Computed change in volume per atom and distance to the site's neighbours of selected point defects in crystals that contain tellurium

For 16 point defects in crystals that contain tellurium, the change in volume per atom and distance to the site's neighbours given here were calculated with PBE+D3(BJ), using CP2K.

| crystal | crystal structure | defect | change in volume (%) | mean distance to neighbours (Å) |
|---|---|---|---|---|
| Sb2Te2Se | R-3m | 25% I | 2.89 | 3.2167 |
| Te | P3_121 | 11.1% Sb | −2.92 | 3.0559 |
| Sb2TeSe2 | R3m | 25% Bi, +2% biaxial strain in the (0001) plane | −0.57 | 3.0211 |
| InSb3Te3Se3 | R3m | 8.33% Sn | −0.25 | 2.9775 |
| Bi2TeSe2 | R-3m | 12.5% As | −1.41 | 2.8728 |
| In2TeSe | R3m | Sb-doped, cell of 28 atoms | 0.72 | 2.8309 |
| AlCuTe2 | I-42d | Hg-doped, cell of 32 atoms | 1.15 | 2.8058 |
| BiSbTe3 | Cm | 8.33% As | −2.82 | 2.7861 |
| Cd4Te3Se | R3m | Sb-doped, cell of 32 atoms | 0.96 | 2.7762 |
| ZnTe | zinc blende | 12.5% Al | 2.48 | 2.6946 |
| Hg2TeS | P3m1 | Ag-doped, cell of 36 atoms | −1.14 | 2.6686 |
| GaInTeSe | R3m | 25% Si | −0.90 | 2.6664 |
| Cd4TeSe2S | P3m1 | In-doped, cell of 32 atoms | 1.16 | 2.6618 |
| Cd2TeSe | P3m1 | S-doped, cell of 36 atoms | −0.68 | 2.5960 |
| CdTe | P3_121 | P-doped, cell of 24 atoms | −2.77 | 2.5331 |
| Zn6TeSeS4 | P3m1 | 4.17% Al | 0.85 | 2.3560 |

No clear connection between the change in volume per atom and the distance to the site's neighbours can be seen among these crystals. The change in volume per atom is largest for Sb2Te2Se with 25% I and smallest for Te with 11.1% Sb, with values of 2.89 % and −2.92 %.